**Results for crystals of three elements: minimum direct gaps**

For 12 crystals of three elements, minimum direct gaps were calculated with r2SCAN in VASP and are tabulated below. Prior to these runs, each structure was relaxed with PBE. Mean atomic masses come directly from the formulas, not from the calculations.

| crystal | minimum direct gap (eV) | mean atomic mass (u) |
|---|---|---|
| La2MoO6 (I-42m) | 3.97 | 52.2 |
| LuScO3 (R-3c) | 4.06 | 53.6 |
| Sc2AlN3 (Immm) | 2.08 | 26.5 |
| LaAlO3 (cubic perovskite) | 4.11 | 42.8 |
| Ga5As2P3 (I-4m2) | 1.42 | 59.1 |
| PbZrO3 (cubic perovskite) | 2.85 | 69.3 |
| YAl2N3 (Cm) | 3.21 | 30.8 |
| HfSn3O8 (P2) | 2.66 | 55.2 |
| Cd4Te3Se (R3m) | 0.73 | 113.9 |
| BiSeCl (Pnma) | 1.89 | 107.8 |
| Zn7Se5S2 (R3m) | 1.74 | 65.5 |
| MgCdSe2 (P3m1) | 1.83 | 73.7 |

With 4.11 eV, LaAlO3 tops the table in minimum direct gap. At the bottom is Cd4Te3Se, with 0.73 eV. Where the minimum direct gap is larger, the mean atomic mass is usually lower. This does not hold for LuScO3 and Sc2AlN3. Although LuScO3 has the larger minimum direct gap (4.06 eV against 2.08 eV), its mean atomic mass of 53.6 u is higher than the 26.5 u of Sc2AlN3. Likewise, BiSeCl has a larger minimum direct gap than Ga5As2P3 (1.89 eV versus 1.42 eV) but a higher mean atomic mass (107.8 u versus 59.1 u). The 5 crystals that contain oxygen have a mean minimum direct gap of 3.53 eV, the others one of 1.84 eV.